**Calculated gap between filled and empty levels and maximum atomic spin moment of germanium vacancies in crystals that contain oxygen**

We calculated the gap between filled and empty levels and maximum atomic spin moment for 6 germanium vacancies in crystals that contain oxygen using HSE06@PBE in GPAW 26.7.0, and the results are gathered in the table. Be aware that the structures were not relaxed with the same method. The relaxation was done earlier with r2SCAN.

<table>
<tr><th>crystal</th><th>crystal structure</th><th>defect</th><th>gap between filled and empty levels (eV)</th><th>max. spin moment of an atom (μB)</th></tr>
<tr><td>Si2GeO6</td><td>C2</td><td>Ge vacancy, cell of 35 atoms</td><td>1.268</td><td>0.549</td></tr>
<tr><td>ZrHfGe2O8</td><td>I-4</td><td>Ge vacancy (site 1 of 2), cell of 23 atoms</td><td>2.075</td><td>0.449</td></tr>
<tr><td>HfGe2SnO8</td><td>I-4</td><td>Ge vacancy (site 1 of 2), cell of 23 atoms</td><td>2.172</td><td>0.449</td></tr>
<tr><td>YTaGe2O8</td><td>I-4m2</td><td>Ge vacancy (site 2 of 2), cell of 35 atoms</td><td>1.999</td><td>0.448</td></tr>
<tr><td>HfGeO4</td><td>Cmmm</td><td>Ge vacancy, cell of 23 atoms</td><td>1.794</td><td>0.639</td></tr>
<tr><td>Ge3SnO8</td><td>P2</td><td>Ge vacancy (site 1 of 3), cell of 23 atoms</td><td>1.550</td><td>0.399</td></tr>
</table>

If you sort the entries by maximum atomic spin moment, the gap between filled and empty levels does not follow any clear pattern. The 3 crystals that contain hafnium have a mean gap between filled and empty levels of 2.014 eV. The others average 1.606 eV.